Computed effective hole mass and mean nearest-neighbour distance of crystals of three elements

Below are the effective hole mass and mean nearest-neighbour distance of 15 crystals of three elements. All values come from r2SCAN calculations run in VASP 6.6.1.

| crystal | structure | hole mass (mₑ) | mean nearest-neighbour distance (Å) |
|---|---|---|---|
| B4PN3 | P-43m | 0.413 | 1.666 |
| Mg4TeSe3 | P-43m | 0.534 | 2.611 |
| B4SbP3 | I-42m | 0.264 | 2.000 |
| Zn4CdO5 | I-4m2 | 0.411 | 2.000 |
| ZrCoAs | half-Heusler | 1.179 | 2.513 |
| LaAgSe2 | P2_12_12_1 | 0.731 | 2.780 |
| HfRuTe | half-Heusler | 0.296 | 2.709 |
| CsSnBr3 | cubic perovskite | 0.064 | 3.151 |
| Cd3HgS4 | P3m1 | 0.303 | 2.551 |
| BaAg2S2 | I4/mmm | 0.961 | 2.811 |
| InAlSb2 | P-4m2 | 0.124 | 2.726 |
| Ba3SeS2 | P-3m1 | 0.675 | 3.236 |
| Al3InP4 | P-4m2 | 0.342 | 2.395 |
| MgCd2S3 | P3m1 | 0.474 | 2.495 |
| HfSn3O8 | Pmmm | 1.546 | 2.068 |

No consistent trend links the effective hole mass to the mean nearest-neighbour distance across these crystals. HfSn3O8 shows the largest effective hole mass in the table (1.546 mₑ). The smallest effective hole mass belongs to CsSnBr3 (0.064 mₑ).